The values below were calculated, not measured. They cover bulk modulus and formation energy for 9 crystals that contain copper and were obtained with MACE-MPA-0 in MACE 0.3.16. Unlike the other columns, the mean atomic mass followed directly from the formula.

| crystal | structure | bulk modulus (GPa) | mean atomic mass (u) | formation energy (eV/atom) |
|---|---|---|---|---|
| Ni5CuBi2 | Amm2 | 100 | 96.87 | 0.12 |
| ZrCrCu6 | Pmm2 | 132 | 65.56 | 0.05 |
| Al3CuAg | R3m | 87 | 50.47 | -0.02 |
| LiIn4Cu | I422 | 42 | 88.29 | -0.07 |
| TiCoCu2 | P4mm | 158 | 58.47 | -0.13 |
| CoCuS2 | R-3m | 81 | 46.65 | -0.29 |
| Sc4Al3Cu | Im-3m | 81 | 40.54 | -0.40 |
| LuCoCuP2 | I-4m2 | 148 | 71.88 | -0.77 |
| GaInCuO4 | Imma | 122 | 44.58 | -1.43 |

In this set, mean atomic mass and bulk modulus appeared unrelated. Of the crystals listed, TiCoCu2 had the highest bulk modulus, 158 GPa, and LiIn4Cu the lowest bulk modulus, 42 GPa.